## Computed formation energy, density and mean nearest-neighbour distance for a set of crystals that contain silver

Listed below are 7 crystals that contain silver with their formation energy, density and mean nearest-neighbour distance, as obtained from PET-MAD-S 1.6 calculations in UPET 0.3.1.

| crystal | formation energy (eV/atom) | density (g/cm³) | mean nearest-neighbour distance (Å) |
|---|---|---|---|
| In2Ag2SeS3 (C2) | −0.5749 | 5.1 | 2.5092 |
| InCuAgAu (P3m1) | 0.0880 | 11.5 | 2.7443 |
| La4MgIn3Ag8 (Pm-3m) | −0.3585 | 7.9 | 3.1098 |
| Cu2AgSn (Pm) | 0.0847 | 9.3 | 2.6707 |
| Zr2Ag (I4/mmm) | −0.1050 | 7.5 | 3.0139 |
| AgRu5WMo (Amm2) | 0.1473 | 13.0 | 2.6649 |
| KAgBr2 (P-3m1) | −1.2766 | 4.3 | 3.0132 |

For most crystals in the table, a higher formation energy is accompanied by a higher density. An exception to this tendency is Zr2Ag: its formation energy is higher than that of La4MgIn3Ag8 (−0.1050 eV/atom against −0.3585 eV/atom), yet its density is lower (7.5 g/cm³ against 7.9 g/cm³). At the upper end of the range of formation energy lies AgRu5WMo with 0.1473 eV/atom. At the lower end lies KAgBr2 with −1.2766 eV/atom.